Crystals that contain rubidium: mean nearest-neighbour distance, formation energy, band gap and density

Here we collect 14 crystals that contain rubidium. For each one the table gives the mean nearest-neighbour distance, formation energy, band gap and density, calculated with PBE using GPAW.

| crystal | structure | mean nearest-neighbour distance (Å) | formation energy (eV/atom) | band gap (eV) | density (g/cm³) |
|---|---|---|---|---|---|
| CsRbAu2 | Heusler | 3.721 | -0.31 | 0.72 | 6.4 |
| Rb2SnPbI6 | P4/mmm | 3.408 | -1.04 | 0.81 | 4.1 |
| RbK2BiCl6 | Fm-3m | 3.028 | -1.56 | 3.86 | 2.5 |
| CsRbLi4I6 | C2/m | 3.002 | -1.43 | 3.63 | 3.7 |
| Rb2Na2PCl | R-3m | 2.968 | -0.64 | 0.00 | 2.0 |
| Rb3PBr6 | Fm-3m | 2.962 | -1.22 | 2.54 | 3.2 |
| Rb2ClF | Pma2 | 2.856 | -2.24 | 4.70 | 2.8 |
| RbAuBr3 | C2/m | 2.699 | -0.95 | 0.70 | 4.7 |
| Rb2Sn2H5Br | P4/mmm | 2.473 | -0.13 | 0.00 | 3.6 |
| RbScNiN2 | P-4m2 | 2.269 | -0.48 | 0.00 | 3.8 |
| RbMgF3 | cubic perovskite | 2.235 | -3.23 | 6.97 | 3.9 |
| RbNiF3 | cubic perovskite | 2.233 | -2.15 | 1.47 | 4.8 |
| RbKCu2F6 | Fm-3m | 2.228 | -2.05 | 0.00 | 4.4 |
| RbC8 | P6/mmm | 1.631 | -0.15 | 0.00 | 2.5 |

CsRbAu2 comes out on top in density, at 6.4 g/cm³, while Rb2Na2PCl sits at the bottom with 2.0 g/cm³. Sorting by density does not bring any clear order into formation energy for this set. Taking only the 3 crystals that contain chlorine, the mean density comes to 2.4 g/cm³. The rest of the table gives 4.1 g/cm³.